Listed here are mean nearest-neighbour distance and density for 11 crystals of three elements. They were obtained from calculations with SevenNet 0.13.0 at the SevenNet-l3i5 level. The mean atomic mass is not a calculated quantity. It follows directly from the chemical formula.

```
crystal   structure  mean nearest-neighbour distance (Å)  mean atomic mass (u)  density (g/cm³)
TiSi2O6          C2                                1.653                 22.23            2.384
LiCuO2         C2/m                                1.923                 25.62            4.352
AlGa2N3        P3m1                                1.932                 34.74            5.078
NaSbO3         Cmcm                                2.084                 38.55            5.370
Ti3InC        Pm-3m                                2.301                 54.09            5.853
TaNbP2         Pmma                                2.515                 83.95            8.657
Al3InAs4      P-43m                                2.518                 61.93            4.102
InAgS2        P-4m2                                2.529                 71.70            4.714
PdPtGe        P-62m                                2.539                124.71           13.125
ZnGa2Te4        I-4                                2.677                102.18            5.360
NaSnS2       P4/mmm                                2.698                 51.45            3.947
```

In this table the mean nearest-neighbour distance is largest for NaSnS2 and smallest for TiSi2O6, with values of 2.698 Å and 1.653 Å. There is a tendency for the mean atomic mass to be higher in crystals whose mean nearest-neighbour distance is larger, with some exceptions.

The tendency does not hold for NaSnS2 compared with TaNbP2. With a larger mean nearest-neighbour distance (2.698 Å, against 2.515 Å for TaNbP2), NaSnS2 has a lower mean atomic mass, 51.45 u against 83.95 u. With almost equal mean nearest-neighbour distances, 2.529 Å for InAgS2 and 2.539 Å for PdPtGe, the two crystals differ clearly in mean atomic mass, at 71.70 u and 124.71 u.